For this exercise we calculated the minimum direct gap and effective hole mass of 11 crystals of four elements with PBE, using SIESTA 5.4.2, and collected the results in the table. Keep in mind that the geometries come from an r2SCAN relaxation carried out beforehand. The mean atomic mass in the table is not a result of the calculations. It follows from the formula alone.

| crystal | structure | minimum direct gap (eV) | hole mass (mₑ) | mean atomic mass (u) |
|---|---|---|---|---|
| Ti2SnPbO6 | P4/mmm | 1.275 | 0.4 | 51.8 |
| AlB2PN2 | I-4m2 | 1.394 | 0.4 | 17.9 |
| Hf2SnPbO6 | Amm2 | 2.445 | 0.6 | 77.9 |
| Ba2TaInO6 | P4/mmm | 1.958 | 0.7 | 66.6 |
| ZrHfGe2O6 | P4mm | 1.851 | 0.7 | 51.1 |
| SrZrAl2O6 | P4/mmm | 2.314 | 0.8 | 32.9 |
| AgHgAsS3 | Cc | 1.397 | 1.0 | 79.9 |
| CaHf2PbO6 | I-42m | 3.415 | 1.4 | 70.0 |
| CsCa4AsO3 | P-6m2 | 2.006 | 2.0 | 46.2 |
| KCa4AsO3 | P-6m2 | 1.680 | 2.2 | 35.8 |
| Zr2BiAs3S12 | Pm | 0.794 | 2.2 | 55.6 |

Split the table into the 4 crystals that contain arsenic and the rest. The mean effective hole mass is 1.9 mₑ in the first group and 0.7 mₑ in the second. In this table the mean atomic mass and the effective hole mass show no clear relation to each other.

A calculation like this cannot show that a crystal can be made, and some of the crystals listed have so far existed only on paper.